# Computed band gaps of crystals of the CsCl type that contain bromine

We calculated the band gaps of 6 crystals of the CsCl type that contain bromine with G0W0@PBE, using VASP, and collected the results in the table below. The crystal structures used here had been relaxed beforehand with PBE. Unlike the other columns, the mean atomic mass is simply worked out from the formula.

| crystal | band gap (eV) | mean atomic mass (u) |
|---|---|---|
| RbBr | 6.32 | 82.69 |
| TlBr | 3.12 | 142.14 |
| KBr | 6.28 | 59.50 |
| InBr | 1.89 | 97.36 |
| NaBr | 5.15 | 51.45 |
| CsBr | 6.58 | 106.41 |

For the band gap, the range runs from 1.89 eV for InBr up to 6.58 eV for CsBr. For this set of crystals, knowing the band gap tells us little about the mean atomic mass. The series NaBr 5.15 eV, KBr 6.28 eV, RbBr 6.32 eV, CsBr 6.58 eV differs in one element only, taken further down the same group each time. The band gap goes up at each step.